# Computed values of change in volume per atom and distance to the site's neighbours for point defects in crystals that contain copper

Using PBEsol in VASP 6.6.1, the change in volume per atom and distance to the site's neighbours were calculated for 12 point defects in crystals that contain copper, and these values make up the table below.

```
crystal     crystal structure                      defect  change in volume (%)  mean distance to neighbours (Å)
Be2GaCuSe4              I-42m  Mg-doped, cell of 32 atoms                  2.74                             2.52
Ga2InCuO4               P-6m2   P-doped, cell of 32 atoms                  3.90                             2.21
CuAgS                    Cmcm  Au-doped, cell of 24 atoms                  0.38                             2.35
CuAg5Sn2               P2_1/m                    12.5% Bi                  1.19                             3.00
CuSbS2                   Pnma  Ge-doped, cell of 32 atoms                  0.35                             2.51
Ga2Cu                  P4/mmm  Zn-doped, cell of 24 atoms                  1.55                             2.69
Al3CoCu                  P3m1  Pt-doped, cell of 30 atoms                  1.05                             2.61
VCu3Se4                 P-43m  Te-doped, cell of 32 atoms                  1.02                             2.53
NbCuWMo                 F-43m  Pd-doped, cell of 32 atoms                  0.57                             2.73
Ca3Cu8                  Im-3m                    6.25% Cd                  3.49                             2.59
Co3Cu3Pt2               P-4m2                    12.5% Ag                  0.23                             2.58
NaCu2             cubic Laves  La-doped, cell of 24 atoms                  2.50                             3.05
```

The two ends of the range of distance to the site's neighbours are La-doped NaCu2, with the largest distance to the site's neighbours of 3.05 Å, and P-doped Ga2InCuO4, with the smallest distance to the site's neighbours of 2.21 Å. The change in volume per atom does not follow the distance to the site's neighbours in any obvious pattern across this set of crystals. With a distance to the site's neighbours of 2.52 Å, Mg-doped Be2GaCuSe4 is very close to Ge-doped CuSbS2 at 2.51 Å, yet the change in volume per atom of Mg-doped Be2GaCuSe4 is 2.74 % compared with 0.35 % for Ge-doped CuSbS2.